## Minimum direct gap and mean nearest-neighbour distance of crystals with the zinc-blende structure, as calculated

The table below lists 10 crystals with the zinc-blende structure with their minimum direct gap and mean nearest-neighbour distance. All of these values come from revPBE+D3(BJ) calculations run in CP2K.

| crystal | minimum direct gap (eV) | mean nearest-neighbour distance (Å) |
|---|---|---|
| PbTe | 1.03 | 3.132 |
| AlN | 4.47 | 1.877 |
| CdTe | 0.82 | 2.810 |
| CdS | 1.23 | 2.531 |
| GeC | 4.19 | 1.974 |
| AlAs | 2.29 | 2.431 |
| BN | 8.88 | 1.556 |
| CdSe | 0.70 | 2.641 |
| ZnTe | 1.41 | 2.625 |
| ZnS | 2.32 | 2.316 |

Of all the crystals here, PbTe has the largest mean nearest-neighbour distance, at 3.132 Å, and BN has the smallest, at 1.556 Å. Roughly speaking, the crystals with the larger mean nearest-neighbour distance are the ones with the smaller minimum direct gap, though there are exceptions.

Not every pair fits. For PbTe the mean nearest-neighbour distance is 3.132 Å and for CdSe it is 2.641 Å, so PbTe is ahead there. Its minimum direct gap, however, is larger: 1.03 eV for PbTe, 0.70 eV for CdSe. The mean nearest-neighbour distance increases steadily in CdS 2.531 Å, CdSe 2.641 Å, CdTe 2.810 Å, where one element steps down its group in the periodic table.